Birefringence and minimum direct gap for crystals of space group P-3m1 that contain fluorine

The table below covers 11 crystals of space group P-3m1 that contain fluorine. For each one it gives the birefringence and minimum direct gap as I computed them with PBEsol in VASP.

```
crystal  birefringence, extraordinary less ordinary index  minimum direct gap (eV)
LuF3                                               -0.001                     6.68
K2GeF6                                             -0.014                     6.05
Cs2SnF6                                            -0.022                     5.61
K2SnF6                                             -0.013                     5.26
Cs2TiF6                                            -0.033                     5.00
MgCd2F6                                            -0.001                     3.73
ZnCd2F6                                             0.006                     3.33
Cs2PtF6                                            -0.041                     2.63
Rb2PtF6                                            -0.042                     2.59
K2PtF6                                             -0.047                     2.51
Na2PtF6                                            -0.078                     2.37
```

The birefringence and the minimum direct gap follow each other fairly well: a higher birefringence mostly means a larger minimum direct gap, with some exceptions. It doesn't hold for every pair. For ZnCd2F6 I get a birefringence of 0.006 and a minimum direct gap of 3.33 eV, for K2GeF6 a birefringence of -0.014 and a minimum direct gap of 6.05 eV, so ZnCd2F6 has the higher birefringence but its minimum direct gap is smaller. Averaged over the 4 crystals that contain platinum, the minimum direct gap is 2.52 eV. For the rest it is 5.09 eV.